This table holds 6 crystals of the NiAs type. The lattice parameter a and density shown for each were calculated with PBEsol in Quantum ESPRESSO.

```
crystal   a (Å)  density (g/cm³)
WN       2.8238            16.51
BeS      3.2693             2.83
BeSe     3.4821             5.06
CoAs     3.5190             8.37
ZrSi     3.6899             4.94
BeTe     3.8093             6.07
```

- No crystal in the table has a lattice parameter a above that of BeTe (3.8093 Å) or below that of WN (2.8238 Å).
- Sorting the table by lattice parameter a does not bring the density values into any recognizable order.
- Moving one element down its group gives BeS 3.2693 Å, BeSe 3.4821 Å, BeTe 3.8093 Å. The lattice parameter a increases throughout.